# Computed ionisation energy, electron affinity and band gap for films with (010) faces that contain oxygen

Below are 15 films with (010) faces that contain oxygen with their ionisation energy, electron affinity and band gap. The values come from calculations with HSE06@PBE, run in GPAW. The geometries come from an earlier relaxation with r2SCAN.

\begin{tabular}{lrrrrr}
\hline
crystal & crystal structure & film & ionisation energy (eV) & electron affinity (eV) & band gap (eV) \\
\hline
AlAgO2(010) & Pna2\_1 & 3.4 Å & 7.323 & 4.3 & 3.005 \\
LaTaO4(010) & P2/c & 11.3 Å & 7.885 & 1.9 & 5.991 \\
MgHf2O5(010) & Cmcm & 10.3 Å & 8.345 & 3.2 & 5.133 \\
SrSO3(010) & P2\_1/m & 5.3 Å & 6.735 & 1.3 & 5.445 \\
TaNbO5(010) & P2\_1/m & 7.7 Å & 7.689 & 3.3 & 4.399 \\
ZrHfO4(010) & Pc & 10.1 Å & 8.210 & 2.9 & 5.260 \\
Ta2O5(010) & Cmmm & 13.0 Å & 6.819 & 4.0 & 2.836 \\
Na3PN2O6(010) & Imm2 & 15.7 Å & 6.498 & 2.3 & 4.163 \\
NaMoO3F(010) & P2\_1/m & 7.4 Å & 9.348 & 4.2 & 5.137 \\
SiO2(010) & Cc & 13.1 Å & 7.707 & 4.0 & 3.690 \\
LiHC2O2(010) & P-1 & 4.7 Å & 7.284 & 2.8 & 4.449 \\
Zn2SnO4(010) & Pbam & 14.6 Å & 7.600 & 4.5 & 3.127 \\
ZrO2(010) & P2\_1/c & 7.8 Å & 4.887 & 1.3 & 3.555 \\
HfSiO4(010) & Cmmm & 16.4 Å & 8.312 & 4.9 & 3.409 \\
Au2O3(010) & Fdd2 & 12.8 Å & 7.489 & 6.2 & 1.281 \\
\hline
\end{tabular}

A larger band gap goes with a smaller electron affinity in most cases here. One exception is NaMoO3F(010) against ZrO2(010). NaMoO3F(010) has the larger band gap (5.137 eV against 3.555 eV), but its electron affinity is larger: 4.2 eV against 1.3 eV.